Crystals of three elements compared by densities of states near the Fermi level

Below are densities of states near the Fermi level of 12 crystals of three elements. None of the values is measured. They were computed in CP2K with PBE+D3. Structure relaxation used a different method: PBEsol. Mean atomic mass comes from the chemical formula, not from the calculations.

| crystal | structure | DOS within 0.2 eV of the Fermi level (states/eV per atom) | mean atomic mass (u) |
|---|---|---|---|
| GeSn2C | Pmn2_1 | 0.085 | 80.5 |
| CaHgSb | P-62m | 0.353 | 120.8 |
| Zn2AsF | R3m | 0.041 | 56.2 |
| CuAu3Sn4 | C2/m | 0.321 | 141.2 |
| Ga2TeS2 | I4/mmm | 0.650 | 66.2 |
| K6CO | P-6m2 | 0.527 | 32.8 |
| Cd3Ag3Sn2 | Pmm2 | 0.311 | 112.3 |
| Ga2Ag3Au3 | P-6m2 | 0.349 | 131.7 |
| In2Ag3Au3 | P-6m2 | 0.345 | 143.0 |
| SiGe2Sn | R3m | 0.046 | 73.0 |
| InCuAg2 | I-4m2 | 0.285 | 98.5 |
| Ag3Au3Sb2 | P-6m2 | 0.277 | 144.8 |

There is no clear pattern between the density of states near the Fermi level and the mean atomic mass in this data.